**Summary of formation energy, volume per atom and density for crystals that contain nitrogen**

This memo covers 13 crystals that contain nitrogen. Their formation energy, volume per atom and density were calculated with VASP 6.6.1 using PBE, and the results are tabulated below.

| crystal | structure | formation energy (eV/atom) | volume per atom (Å³) | density (g/cm³) |
|---|---|---|---|---|
| ScTiN2 | P4mm | -1.8065 | 10.49 | 4.781 |
| TiAlN2 | R3m | -1.2742 | 11.47 | 3.722 |
| Al5BN6 | R32 | -1.1424 | 9.84 | 3.231 |
| Nb2VN3 | Pmn2_1 | -1.1366 | 10.23 | 7.544 |
| Nb2VN3 | P-62m | -1.0937 | 10.06 | 7.666 |
| ZrNb2WN4 | Cm | -0.9058 | 11.07 | 9.695 |
| ScAlGa4N6 | P3m1 | -0.7788 | 12.05 | 4.992 |
| Al2Ga2PN3 | Fmm2 | -0.6503 | 13.21 | 4.185 |
| ScGaInN3 | Cm | -0.6464 | 14.04 | 5.352 |
| YAlIn2N4 | Pm | -0.6143 | 15.03 | 5.546 |
| Zn2SiGeN4 | Pc | -0.4777 | 11.14 | 5.358 |
| ScSn3N4 | Pm-3m | 0.0601 | 13.87 | 6.839 |
| Si3Pb3N8 | R-3m | 0.4496 | 11.94 | 8.126 |

Of the crystals listed, YAlIn2N4 has the largest volume per atom (15.03 Å³) and Al5BN6 the smallest (9.84 Å³). There is a general tendency for the formation energy to be higher where the volume per atom is larger.

This does not hold for every pair. ScGaInN3 has the larger volume per atom (14.04 Å³ against 11.94 Å³ for Si3Pb3N8), yet its formation energy is lower: -0.6464 eV/atom against 0.4496 eV/atom. For the 3 entries that contain niobium, the mean volume per atom is 10.45 Å³. The remaining entries have a mean of 12.31 Å³.